# Minimum optical phonon frequency, mean nearest-neighbour distance, Young's modulus and bulk modulus for a set of crystals of space group Cm

For 14 crystals of space group Cm, the minimum optical phonon frequency, mean nearest-neighbour distance, Young's modulus and bulk modulus were calculated with SevenNet-0, using SevenNet. The values are given in the table below.

```
crystal     min. optical phonon at Γ (cm⁻¹)  mean nearest-neighbour distance (Å)  Young's modulus (GPa)  bulk modulus (GPa)
TaNb5C3N3                              28.5                                2.192                 300.72                 296
Al2In3BP6                              40.2                                2.297                  70.94                  73
Ga4InSb2P3                             46.3                                2.459                  53.47                  52
Ge6TeSe5                               47.5                                2.662                  29.70                  28
TaW3Mo3                                55.5                                2.641                 110.98                 265
TiMoCN                                 56.8                                2.036                 144.56                 237
MgZn2CdS4                              59.4                                2.403                  60.55                  60
InNi3Sn3                               64.8                                2.611                  58.95                  99
HfGeSn2O8                              65.8                                1.994                 129.78                 151
YAlGa2O6                               79.1                                1.910                 114.98                 138
YAl3In2N6                              86.0                                1.981                 168.25                 147
MoAsP                                  91.6                                2.444                 107.96                 141
Al6PN5                                129.4                                1.940                 178.55                 152
Fe2CoNiB2                             144.3                                2.045                 226.93                 201
```

Crystals with a larger mean nearest-neighbour distance mostly have a lower Young's modulus. This does not hold for TaNb5C3N3 and YAlGa2O6. The mean nearest-neighbour distance of TaNb5C3N3 is larger (2.192 Å against 1.910 Å), but its Young's modulus is higher (300.72 GPa against 114.98 GPa). Of the crystals listed, Ge6TeSe5 has the largest mean nearest-neighbour distance, at 2.662 Å, and YAlGa2O6 the smallest, at 1.910 Å.